## Computed band gap and volume per atom of selected crystals that contain arsenic

We report calculated band gap and volume per atom for 10 crystals that contain arsenic. Calculations used PBE in the unnamed code.

| crystal | structure | band gap (eV) | volume per atom (Å³) |
|---|---|---|---|
| In3AsP2 | P3m1 | 0.0 | 27.5 |
| MnRuAs | P-62m | 0.0 | 14.8 |
| Al2In2SbAsP2 | Pm | 0.3 | 26.5 |
| AlAg6As | Pmm2 | 0.0 | 17.7 |
| Bi5SbAs6 | Cm | 0.0 | 29.1 |
| Al2InAs3 | Imm2 | 0.9 | 25.3 |
| GaInAs2 | P3m1 | 0.0 | 26.7 |
| KBa2AsBr2 | P-6m2 | 1.1 | 39.2 |
| Al2GaAs3 | Cmc2_1 | 1.3 | 23.6 |
| Ca4LiGaAs4 | Cm | 0.2 | 24.5 |

No clear relation between volume per atom and band gap is apparent in this set. Whether each of these crystals can be made is not addressed by calculations of this kind, and some exist only in computation.